## Films that contain oxygen and their band gap, ionisation energy, mean nearest-neighbour distance and surface energy

We consider here 17 films that contain oxygen, whose band gap, ionisation energy, mean nearest-neighbour distance and surface energy were computed with PBEsol in Quantum ESPRESSO and are listed in the table that follows.

```
crystal           crystal structure    film  band gap (eV)  ionisation energy (eV)  mean nearest-neighbour distance (Å)  surface energy (J/m²)
HfO2(010)                    P2_1/c   7.8 Å          1.845                     3.7                                2.008                   2.71
CdSnO3(11-20)                   R-3   5.5 Å          1.381                     6.7                                2.052                   1.09
Al2GaInO6(10-10)              P-3m1  11.0 Å          1.662                     6.0                                1.893                   1.16
HfSiO4(110)                   F-43m   8.7 Å          0.866                     5.9                                1.669                   1.60
Li2NbSbO6(010)                 Amm2  10.0 Å          1.370                     7.6                                1.892                   0.15
NaIO4(001)                   I4_1/a  11.7 Å          2.039                     8.2                                1.908                   0.20
CO2(001)                   P4_12_12   4.2 Å          5.372                     9.2                                1.288                  -0.44
LaNbO4(001)                  I4_1/a  11.5 Å          3.903                     6.9                                1.953                   0.73
CaLaAlO4(100)                  I4mm   7.4 Å          3.128                     4.6                                2.041                   1.27
ScInO3(11-20)                  P3m1   8.4 Å          2.148                     5.9                                2.032                   1.33
MgO2(11-20)                    R-3m   7.9 Å          2.232                     4.5                                1.660                   1.51
ZrO2(100)                  P4_2/mnm   9.7 Å          3.972                     7.6                                2.007                   1.21
AlInCdO4(11-20)                 R3m   6.6 Å          1.338                     6.1                                1.960                   0.92
TiO2(001)                      Pnma   4.5 Å          2.249                     6.4                                1.849                   0.80
ZnO(001)                  rock salt   6.4 Å          0.768                     5.1                                2.117                   0.76
La2SO2(10-11)                 P-3m1  12.4 Å          2.847                     4.9                                2.478                   0.61
La2O3(001)                    P-3m1  18.1 Å          3.915                     5.5                                2.416                   0.77
```

The extremes of band gap are found in CO2(001) (5.372 eV) and ZnO(001) (0.768 eV). Knowing the band gap of a crystal in this set would tell one little about its surface energy. For the other crystals the mean band gap is 2.096 eV, while for the 4 that contain lanthanum it is 3.448 eV.